**Substitution energy, distance to the site's neighbours and change in volume per atom of nitrogen-doped crystals, calculated**

The table below lists substitution energy, distance to the site's neighbours and change in volume per atom for 7 nitrogen-doped crystals. All values were calculated with PET-OMat-S in UPET 0.3.1.

```
crystal  crystal structure                     defect  substitution energy (eV)  mean distance to neighbours (Å)  change in volume (%)
TaSiC2                P3m1  N-doped, cell of 36 atoms                    -1.895                           2.0321                  -0.5
TaSi5C6               P3m1  N-doped, cell of 48 atoms                    -1.153                           1.9350                  -0.6
Si4SnC5                 Cm  N-doped, cell of 30 atoms                    -1.015                           1.9006                  -0.8
RuS2                  Pa-3  N-doped, cell of 24 atoms                     2.410                           2.1936                  -2.4
Ti3C2F               P-4m2  N-doped, cell of 24 atoms                    -2.055                           2.1810                  -0.8
HfNbC2               P-6m2  N-doped, cell of 36 atoms                    -1.665                           2.3746                  -0.3
PtSnS                P2_13  N-doped, cell of 24 atoms                     3.122                           2.3490                  -2.6
```

The substitution energy ranges from -2.055 eV for N-doped Ti3C2F to 3.122 eV for N-doped PtSnS. In most cases, a larger change in volume per atom goes with a lower substitution energy. The trend fails for N-doped HfNbC2 and N-doped Ti3C2F. Of the two, N-doped HfNbC2 has the larger change in volume per atom, at -0.3 % against -0.8 %. Yet its substitution energy of -1.665 eV is higher than the -2.055 eV of N-doped Ti3C2F.